## Computed minimum direct gap, density and effective electron mass for crystals that contain oxygen

Table 1 lists the minimum direct gap, density and effective electron mass of 17 crystals that contain oxygen. I calculated all values with optB88-vdW in SIESTA 5.4.2.

| crystal | structure | minimum direct gap (eV) | density (g/cm³) | electron mass (mₑ) |
|---|---|---|---|---|
| MgZn2CdO4 | Pm | 0.91 | 5.22 | 0.18 |
| AlGaIn2O6 | Cm | 1.17 | 5.75 | 0.19 |
| Ba2HfPbO6 | I4/m | 1.54 | 8.04 | 0.36 |
| GaAgO2 | R-3m | 1.56 | 6.93 | 0.28 |
| Mg2Zn3O5 | Imm2 | 1.61 | 4.41 | 0.25 |
| BiIO | P4/nmm | 1.64 | 7.63 | 0.25 |
| MgSn3O4 | P4mm | 1.83 | 4.99 | 0.50 |
| Na2TaNbO6 | P4/mmm | 1.90 | 5.52 | 0.40 |
| CrMoO6 | Amm2 | 2.00 | 3.56 | 0.85 |
| BaO2 | I4/mmm | 2.51 | 5.55 | 0.56 |
| LiTaNbAgO6 | C2 | 2.56 | 6.08 | 1.11 |
| Zr3HfO8 | Pmmm | 3.27 | 7.19 | 0.84 |
| BaZrO3 | cubic perovskite | 3.36 | 6.08 | 0.50 |
| BaO | P4/nmm | 3.48 | 6.19 | 0.54 |
| GeC3O8 | C2 | 3.57 | 3.66 | 0.85 |
| Sr2ZrHfO6 | C2/m | 3.83 | 6.41 | 0.61 |
| SiO2 | Pccn | 5.47 | 2.41 | 0.54 |

I observe a general tendency for the minimum direct gap to be larger in crystals whose effective electron mass is larger, with some exceptions. I find a departure from this tendency in LiTaNbAgO6 and SiO2. The effective electron mass is 1.11 mₑ for LiTaNbAgO6 and 0.54 mₑ for SiO2, so it is larger for LiTaNbAgO6, yet the minimum direct gap of LiTaNbAgO6, 2.56 eV, is smaller than the 5.47 eV of SiO2. The 3 crystals that contain magnesium have a mean minimum direct gap of 1.45 eV, compared with 2.70 eV for the remaining ones. I find the largest minimum direct gap for SiO2 (5.47 eV) and the smallest minimum direct gap for MgZn2CdO4 (0.91 eV).